# Table of minimum optical phonon frequency, maximum zone-centre phonon frequency without LO shift and bulk modulus, crystals of space group Imm2 that contain nitrogen

This table holds calculated minimum optical phonon frequency, maximum zone-centre phonon frequency without LO shift and bulk modulus for 15 crystals of space group Imm2 that contain nitrogen. The method was PBEsol, and the program was VASP 6.6.1.

```
crystal    min. optical phonon at Γ (cm⁻¹)  max. phonon at Γ, no LO shift (cm⁻¹)  bulk modulus (GPa)
AlGaInN3                            127.27                                685.37                 172
GaInBN3                             101.32                                890.17                 206
Ga3AsPN                              72.08                                456.64                  97
LuScInN3                            107.53                                539.81                 190
VMoN2                               272.50                                640.79                 372
Al2InP2N                            121.57                                709.46                 100
B3PN2                               356.57                                992.33                 272
NbMoN2                              224.89                                580.32                 358
YScInN3                             119.86                                531.58                 182
GaB2N3                              277.57                                950.51                 300
In5P3N2                              51.38                                492.58                  82
Al3AsPN                              95.87                                507.75                 102
AlIn2P2N                             56.94                                460.30                  91
B3P2N                               286.51                                972.57                 207
Ga2InSbN2                            68.14                                635.43                  93
```

- In most cases, where the minimum optical phonon frequency is higher, the maximum zone-centre phonon frequency without LO shift is higher.
- The trend fails for NbMoN2 against GaInBN3. Minimum optical phonon frequency: 224.89 cm⁻¹ and 101.32 cm⁻¹. Maximum zone-centre phonon frequency without LO shift: 580.32 cm⁻¹ and 890.17 cm⁻¹. The maximum zone-centre phonon frequency without LO shift of NbMoN2 is lower despite the higher minimum optical phonon frequency.
- Of all entries, B3PN2 shows the highest maximum zone-centre phonon frequency without LO shift, 992.33 cm⁻¹. At the other end is Ga3AsPN, with 456.64 cm⁻¹.